Calculated effective hole mass, formation energy, mean nearest-neighbour distance and minimum direct gap for crystals that contain antimony

For 12 crystals that contain antimony, we calculated the effective hole mass, formation energy, mean nearest-neighbour distance and minimum direct gap with r2SCAN+D3(BJ) in VASP, and the results are gathered in the table below.

| crystal | structure | hole mass (mₑ) | formation energy (eV/atom) | mean nearest-neighbour distance (Å) | minimum direct gap (eV) |
|---|---|---|---|---|---|
| Bi3SbTe5S | Cm | 0.14 | −0.249 | 2.94 | 0.5 |
| Bi3SbTe6 | Cm | 0.16 | −0.234 | 3.06 | 0.6 |
| Al3GaSb2P2 | P-4m2 | 0.25 | −0.398 | 2.48 | 1.1 |
| Bi3SbTeSe3S2 | Cm | 0.30 | −0.387 | 2.83 | 0.5 |
| BiSbTeSe2 | P2/m | 0.31 | −0.276 | 2.88 | 0.7 |
| Bi2Sb4Te3Se6 | C2/m | 0.31 | −0.247 | 2.87 | 0.6 |
| BiSb3Te2Se4 | Cm | 0.39 | −0.235 | 2.83 | 0.7 |
| InSbSe3 | R3m | 0.51 | −0.480 | 2.76 | 0.8 |
| AuSbP2Se6 | C2 | 0.81 | −0.104 | 2.28 | 1.4 |
| Sb4Se3S3 | P2_1/m | 0.83 | −0.330 | 2.56 | 1.2 |
| Sb4Se3S3 | Pm | 0.88 | −0.327 | 2.57 | 1.2 |
| Ge3Sb2O9 | P6_3/m | 1.52 | −1.707 | 1.78 | 3.9 |

Crystals with a larger minimum direct gap mostly have a smaller mean nearest-neighbour distance, although this is a tendency rather than a strict rule. Not every pair follows this. Although BiSbTeSe2 has a larger minimum direct gap than Bi3SbTeSe3S2 (0.7 eV against 0.5 eV), its mean nearest-neighbour distance is larger (2.88 Å against 2.83 Å). If we separate out the 6 crystals that contain tellurium, their minimum direct gap averages 0.6 eV. For the rest, the average is 1.6 eV.